This table collects calculated band gaps for 8 crystals of three elements, obtained with HSE03 in VASP. Before these calculations, all structures had been relaxed with PBE. The column for mean atomic mass is derived from the formula alone.

| crystal | structure | mean atomic mass (u) | band gap (eV) |
|---|---|---|---|
| Zn2TeS | P3m1 | 72.6 | 0.998 |
| InBAs2 | P3m1 | 68.9 | 0.000 |
| In2PN | P3m1 | 68.7 | 0.000 |
| HfGeO4 | Cmmm | 52.5 | 2.906 |
| YPS4 | I-4 | 41.4 | 2.593 |
| AlAsO4 | P3_121 | 27.7 | 5.428 |
| Ti2Si3C5 | P3m1 | 24.0 | 1.550 |
| TiSiO4 | F-43m | 23.3 | 5.437 |

Most crystals with a higher mean atomic mass show a smaller band gap, although the pattern is not strict. HfGeO4 has a higher mean atomic mass than Ti2Si3C5 (52.5 u against 24.0 u), yet its band gap is larger: 2.906 eV against 1.550 eV.